Table lists 19 crystals that contain mercury with formation energies, calculated with PBE+D3(BJ) in Quantum ESPRESSO. The mean atomic mass column comes from the formula, not from the calculations.

| crystal | structure | mean atomic mass (u) | formation energy (eV/atom) |
|---|---|---|---|
| Hg6AsP | P-6m2 | 163.7 | 0.317 |
| Hg6BiP | P-6m2 | 180.4 | 0.263 |
| AuHg3 | P6_3/mmc | 199.7 | 0.092 |
| CuHgS2 | P-6m2 | 82.1 | 0.012 |
| Au2Hg6S3O | Pmm2 | 142.5 | -0.014 |
| HgPSe3 | C2/m | 93.7 | -0.090 |
| Hg2PCl | P3m1 | 116.9 | -0.117 |
| Hg2PBr | R3m | 128.0 | -0.117 |
| Hg2AsBr | R3m | 139.0 | -0.133 |
| HgO | zinc blende | 108.3 | -0.184 |
| Hg6SeS5 | P3m1 | 120.2 | -0.185 |
| ZnHgTeSe | R3m | 118.1 | -0.242 |
| Hg2PbI6 | R3m | 152.2 | -0.657 |
| CdHg3Br8 | Pmm2 | 112.8 | -0.719 |
| CdHgBr4 | P-4m2 | 105.4 | -0.828 |
| CdHgBr2Cl2 | P2_1/m | 90.6 | -0.890 |
| Hg6Si2O7 | C2/m | 91.4 | -1.275 |
| HgPbF6 | P4/mmm | 65.2 | -1.626 |
| HgGeF6 | P4/mmm | 48.4 | -1.777 |

In most rows a higher mean atomic mass goes with a higher formation energy. Counterexample: mean atomic mass of Hg2PbI6 is higher than that of CuHgS2 (152.2 u, 82.1 u), yet the formation energy of Hg2PbI6 is lower (-0.657 eV/atom, 0.012 eV/atom). Another exception: the mean atomic mass of Hg6SeS5 is higher than that of HgPSe3 (120.2 u vs. 93.7 u), yet the formation energy of Hg6SeS5 is lower (-0.185 eV/atom vs. -0.090 eV/atom). Hg6AsP has the highest formation energy in the table, 0.317 eV/atom. HgGeF6 has the lowest, -1.777 eV/atom.

Whether every crystal listed here can be synthesized is not settled by calculations of this kind, and some are known only on paper.